Computed distance to the site's neighbours, change in volume per atom and substitution energy for a set of bismuth-doped crystals

Calculations with MACE-MPA-0 in MACE 0.3.16 give the distance to the site's neighbours, change in volume per atom and substitution energy of the 13 bismuth-doped crystals listed below.

```
crystal    crystal structure                                                                 defect  mean distance to neighbours (Å)  change in volume (%)  substitution energy (eV)
Mg2TeS                    Cm  Bi-doped, +2.4% biaxial strain in the (11-20) plane, cell of 32 atoms                            2.804                -0.021                      2.38
Ca3TeC                 Pm-3m                                             Bi-doped, cell of 35 atoms                            3.531                 0.006                      0.32
Si5Sn                   P3m1                                             Bi-doped, cell of 24 atoms                            2.670                 0.231                      0.78
AlB2Sb2As               P3m1                                             Bi-doped, cell of 24 atoms                            2.389                 0.630                      0.74
Sb4Te3Se3                P-1                                             Bi-doped, cell of 30 atoms                            3.043                 1.262                      0.45
Zn5Se2S3               I-4m2                                             Bi-doped, cell of 50 atoms                            2.716                 1.987                      2.35
Mg4Te2SeS                 Pm                                             Bi-doped, cell of 32 atoms                            2.817                 2.365                      2.71
ZrHf2CN2                P3m1                                             Bi-doped, cell of 24 atoms                            2.482                 3.165                      6.73
PdPtSi2               Pmc2_1                                             Bi-doped, cell of 32 atoms                            2.797                 3.253                      1.71
Nb2CN                   R-3m                                             Bi-doped, cell of 28 atoms                            2.481                 3.847                      5.39
TiO2                I4_1/amd                                             Bi-doped, cell of 30 atoms                            2.231                 4.886                      6.86
ZrHf3O8                I-42m                                             Bi-doped, cell of 24 atoms                            2.306                 5.913                      7.95
Si5GeN8                  I-4                                             Bi-doped, cell of 28 atoms                            2.229                 6.435                      5.27
```

The distance to the site's neighbours ranges from 2.229 Å for Bi-doped Si5GeN8 to 3.531 Å for Bi-doped Ca3TeC. There is a tendency for the change in volume per atom to be smaller in crystals whose distance to the site's neighbours is larger. Bi-doped PdPtSi2 and Bi-doped AlB2Sb2As go against the tendency. With 2.797 Å against 2.389 Å, the distance to the site's neighbours of Bi-doped PdPtSi2 is larger, while its change in volume per atom, 3.253 %, is larger than that of Bi-doped AlB2Sb2As, 0.630 %. Bi-doped Mg4Te2SeS and Bi-doped Si5Sn also break the trend. The distance to the site's neighbours of Bi-doped Mg4Te2SeS is larger (2.817 Å vs. 2.670 Å), but its change in volume per atom is larger (2.365 % vs. 0.231 %). The 4 crystals that contain tellurium have a mean distance to the site's neighbours of 3.049 Å, the others one of 2.478 Å. With almost equal distances to the site's neighbours (2.804 Å and 2.797 Å), Bi-doped Mg2TeS and Bi-doped PdPtSi2 still differ clearly in change in volume per atom, at -0.021 % and 3.253 %.

Neutral defects only. The reference for exchanged atoms is the pure elements.